# Crystals that contain sulfur: elastic constant C33, density, transverse speed of sound and elastic constant C13

This table covers 18 crystals that contain sulfur. For each, it gives the elastic constant C33, density, transverse speed of sound and elastic constant C13. We calculated them with PBEsol in Quantum ESPRESSO.

```json
[
  {"crystal": "Hg3TeS2", "structure": "P3m1", "C33 (GPa)": 84.2, "density (g/cm³)": 7.74, "transverse speed of sound (km/s)": 1.31, "C13 (GPa)": 37},
  {"crystal": "Hg2SeS", "structure": "P-4m2", "C33 (GPa)": 66.1, "density (g/cm³)": 7.84, "transverse speed of sound (km/s)": 1.34, "C13 (GPa)": 51},
  {"crystal": "HgS", "structure": "wurtzite", "C33 (GPa)": 91.9, "density (g/cm³)": 7.58, "transverse speed of sound (km/s)": 1.43, "C13 (GPa)": 44},
  {"crystal": "Cd6Te3Se2S", "structure": "P3m1", "C33 (GPa)": 75.7, "density (g/cm³)": 5.64, "transverse speed of sound (km/s)": 1.56, "C13 (GPa)": 34},
  {"crystal": "ZnHgS2", "structure": "P3m1", "C33 (GPa)": 128.8, "density (g/cm³)": 6.19, "transverse speed of sound (km/s)": 1.89, "C13 (GPa)": 48},
  {"crystal": "InCdAsS", "structure": "R3m", "C33 (GPa)": 99.5, "density (g/cm³)": 5.23, "transverse speed of sound (km/s)": 2.05, "C13 (GPa)": 37},
  {"crystal": "Ba3SeS2", "structure": "P-6m2", "C33 (GPa)": 83.3, "density (g/cm³)": 4.67, "transverse speed of sound (km/s)": 2.18, "C13 (GPa)": 28},
  {"crystal": "CdZnS2", "structure": "P3m1", "C33 (GPa)": 128.2, "density (g/cm³)": 4.59, "transverse speed of sound (km/s)": 2.24, "C13 (GPa)": 48},
  {"crystal": "CdZnS2", "structure": "R3m", "C33 (GPa)": 123.5, "density (g/cm³)": 4.59, "transverse speed of sound (km/s)": 2.26, "C13 (GPa)": 47},
  {"crystal": "Zn5TeSe2S2", "structure": "I-4m2", "C33 (GPa)": 88.3, "density (g/cm³)": 5.10, "transverse speed of sound (km/s)": 2.39, "C13 (GPa)": 55},
  {"crystal": "Zn2SeS", "structure": "P-4m2", "C33 (GPa)": 98.0, "density (g/cm³)": 4.85, "transverse speed of sound (km/s)": 2.54, "C13 (GPa)": 60},
  {"crystal": "Ca4PdS6", "structure": "R-3c", "C33 (GPa)": 89.9, "density (g/cm³)": 3.34, "transverse speed of sound (km/s)": 2.60, "C13 (GPa)": 27},
  {"crystal": "RbScS2", "structure": "R-3m", "C33 (GPa)": 103.9, "density (g/cm³)": 3.44, "transverse speed of sound (km/s)": 3.07, "C13 (GPa)": 29},
  {"crystal": "KAsS2", "structure": "R-3m", "C33 (GPa)": 90.9, "density (g/cm³)": 3.31, "transverse speed of sound (km/s)": 3.10, "C13 (GPa)": 30},
  {"crystal": "NaLiS", "structure": "P4/nmm", "C33 (GPa)": 65.8, "density (g/cm³)": 1.99, "transverse speed of sound (km/s)": 3.54, "C13 (GPa)": 24},
  {"crystal": "NaScS2", "structure": "R-3m", "C33 (GPa)": 86.0, "density (g/cm³)": 2.79, "transverse speed of sound (km/s)": 3.61, "C13 (GPa)": 29},
  {"crystal": "LiScS2", "structure": "R-3m", "C33 (GPa)": 92.5, "density (g/cm³)": 2.79, "transverse speed of sound (km/s)": 3.79, "C13 (GPa)": 27},
  {"crystal": "Al2CS", "structure": "I-42d", "C33 (GPa)": 170.2, "density (g/cm³)": 2.68, "transverse speed of sound (km/s)": 5.00, "C13 (GPa)": 90}
]
```

The lowest transverse speed of sound belongs to Hg3TeS2 (1.31 km/s). The highest belongs to Al2CS (5.00 km/s). Crystals with a higher transverse speed of sound mostly have a lower density. An exception is Zn2SeS. Its transverse speed of sound of 2.54 km/s is higher than the 2.24 km/s of CdZnS2 (P3m1). Its density of 4.85 g/cm³ is higher than the 4.59 g/cm³ of CdZnS2 (P3m1).